# Crystals that contain tungsten: density and linear thermal expansion coefficient at 300 K

This table collects calculated density and linear thermal expansion coefficient at 300 K for 19 crystals that contain tungsten. The calculations were carried out in UPET 0.3.1 with PET-OMAD-S. Whether each of these crystals can be made is not something this type of calculation can show, and some of them exist only on paper.

```
crystal   structure  density (g/cm³)  linear thermal expansion at 300 K (×10⁻⁶/K)
TaW           Fd-3m           18.340                                         5.95
W3Mo          Fm-3m           17.215                                         5.22
CrW3          Fm-3m           17.038                                         5.52
TaW2Mo       P4/mmm           16.706                                         5.20
VW3           Fm-3m           16.630                                         5.27
WC          WC type           15.764                                         3.69
WB         I4_1/amd           15.713                                         7.32
TaRuWMo       F-43m           15.112                                         6.61
WMo            Cmmm           14.961                                         5.20
CrW       CsCl type           14.557                                         6.25
KW3           Fm-3m           14.307                                        10.04
WMo3         P4/mmm           12.697                                         5.38
WMo3          Fm-3m           12.693                                         5.32
V2RuW       Heusler           11.791                                         6.10
NbWSi4       P4/mmm            7.758                                         7.88
Ba2ZnWO6      Fm-3m            7.756                                        11.50
BaW2PbO8        I-4            7.415                                        15.49
CaWO4      I4_1/amd            5.338                                         8.57
Ca2WMoO8        I-4            5.282                                        13.15
```

Of the crystals in the table, BaW2PbO8 has the largest linear thermal expansion coefficient at 300 K (15.49 ×10⁻⁶/K) and WC has the smallest linear thermal expansion coefficient at 300 K (3.69 ×10⁻⁶/K). In most cases a larger linear thermal expansion coefficient at 300 K goes with a lower density. TaW and WMo are a case where the tendency fails, since TaW has the larger linear thermal expansion coefficient at 300 K (5.95 ×10⁻⁶/K compared with 5.20 ×10⁻⁶/K) but a density that is higher (18.340 g/cm³ compared with 14.961 g/cm³).